Calculated net spin moment per atom, lattice parameter a and density of crystals of space group Fd-3m

We begin with a table of 9 crystals of space group Fd-3m and their net spin moment per atom, lattice parameter a and density. The values come from calculations with PBEsol, carried out in GPAW. Unlike the other columns, the mean atomic mass does not come from the calculations but from the formula of each crystal.

```
crystal  net moment per atom (μB)   a (Å)  mean atomic mass (u)  density (g/cm³)
KFeO2                       0.700  8.2928                 31.74            2.957
CrS2                        0.670  9.3056                 38.71            3.829
MnS2                        0.945  9.3645                 39.69            3.852
V3O4                        0.600  8.3014                 30.97            5.035
Fe3O4                       0.571  8.3073                 33.08            5.365
Fe3N4                       0.412  7.8868                 31.94            6.054
Co                          1.716  6.4316                 58.93            8.828
CoCu                        0.802  7.0504                 61.24            9.285
FeRu                        0.772  7.3055                 78.46           10.693
```

Crystals with a higher mean atomic mass tend to have a larger net spin moment per atom as well. Fe3O4 and KFeO2 are one example that goes against this tendency. Fe3O4 has the higher mean atomic mass (33.08 u against 31.74 u), but its net spin moment per atom is smaller: 0.571 μB against 0.700 μB. On average, the net spin moment per atom is 0.614 μB for the 4 crystals that contain iron and 0.947 μB for the rest. Among the crystals in the table, Co has the largest net spin moment per atom (1.716 μB), and Fe3N4 has the smallest net spin moment per atom (0.412 μB).